## Computed maximum zone-centre phonon frequency without LO shift, formation energy and minimum optical phonon frequency for crystals of space group P3m1 that contain chlorine

The following table holds maximum zone-centre phonon frequency without LO shift, formation energy and minimum optical phonon frequency of 14 crystals of space group P3m1 that contain chlorine, as computed with PET-MAD-S 1.6 in UPET. The mean atomic mass is not a calculated result. It follows directly from the formula.

| crystal | mean atomic mass (u) | max. phonon at Γ, no LO shift (cm⁻¹) | formation energy (eV/atom) | min. optical phonon at Γ (cm⁻¹) |
|---|---|---|---|---|
| Na2LiBr2Cl | 41.4 | 299.0 | −1.938 | 63.2 |
| Ca2AsCl | 47.6 | 244.0 | −1.897 | 90.4 |
| Ca2PCl | 36.6 | 273.1 | −1.891 | 99.2 |
| Ca2SbCl | 59.3 | 238.9 | −1.717 | 70.1 |
| Ca2BiCl | 81.1 | 233.5 | −1.578 | 64.9 |
| Na2InBr2Cl | 59.3 | 197.6 | −1.575 | 37.2 |
| Mg2PCl | 28.8 | 352.0 | −1.270 | 94.7 |
| MgZnAsCl | 50.0 | 325.1 | −0.701 | −69.5 |
| Cd2AsCl | 83.8 | 222.3 | −0.524 | 34.5 |
| Cu4BrCl3 | 55.1 | 260.6 | −0.518 | 26.5 |
| Cd2PCl | 72.8 | 311.2 | −0.516 | 36.8 |
| Ag2ICl | 94.5 | 182.3 | −0.497 | 12.0 |
| Cu2BrCl | 60.6 | 253.7 | −0.484 | 19.1 |
| Cu2ICl | 72.4 | 237.3 | −0.392 | 31.5 |

- Among these crystals, Ca2PCl shows the highest minimum optical phonon frequency (99.2 cm⁻¹), while MgZnAsCl shows the lowest (−69.5 cm⁻¹).
- The table shows the minimum optical phonon frequency mostly running against the formation energy: higher formation energy, lower minimum optical phonon frequency.
- Mg2PCl and Na2LiBr2Cl do not fit the tendency. With the higher formation energy (−1.270 eV/atom against −1.938 eV/atom), Mg2PCl still has the higher minimum optical phonon frequency (94.7 cm⁻¹ against 63.2 cm⁻¹).
- Down one group of the periodic table the minimum optical phonon frequency decreases step by step: Ca2PCl 99.2 cm⁻¹, Ca2AsCl 90.4 cm⁻¹, Ca2SbCl 70.1 cm⁻¹, Ca2BiCl 64.9 cm⁻¹.

The table lists imaginary frequencies as negative numbers. Where one appears, the structure is not stable in this form. Calculations of this kind leave open whether every crystal here can be made. Some of them exist only on paper.